Calculated values of mean nearest-neighbour distance and band gap are given for 10 crystals of space group Fmm2 that contain sulfur. All calculations were carried out in VASP 6.6.1 at the r2SCAN level.

| crystal | mean nearest-neighbour distance (Å) | band gap (eV) |
|---|---|---|
| Cs4Sn3S3 | 2.96 | 0.0 |
| Cs4Si3S3 | 2.76 | 0.0 |
| Na4Mg2SeS3 | 2.64 | 3.2 |
| In4TeSeS2 | 2.77 | 0.2 |
| K2Sr8Si3S5 | 2.86 | 0.0 |
| GaAgHg2Se2S2 | 2.43 | 0.3 |
| In4TeSe2S | 2.80 | 0.2 |
| Cs4Ge3S3 | 2.83 | 0.0 |
| CdAg2SnSe2S2 | 2.51 | 0.3 |
| ZnCu2GeSe2S2 | 2.31 | 0.4 |

For most crystals in the table, a larger band gap is accompanied by a smaller mean nearest-neighbour distance. One deviation is found for Na4Mg2SeS3 and GaAgHg2Se2S2. The band gap is 3.2 eV for Na4Mg2SeS3 and 0.3 eV for GaAgHg2Se2S2, while the mean nearest-neighbour distance is 2.64 Å and 2.43 Å, so the mean nearest-neighbour distance of Na4Mg2SeS3 is larger despite its larger band gap.

The series Cs4Si3S3 2.76 Å, Cs4Ge3S3 2.83 Å, Cs4Sn3S3 2.96 Å differs only in one element, taken from successive periods of the same group. The mean nearest-neighbour distance becomes larger at every step. Of all entries, Cs4Sn3S3 has the largest mean nearest-neighbour distance, at 2.96 Å, and ZnCu2GeSe2S2 the smallest, at 2.31 Å.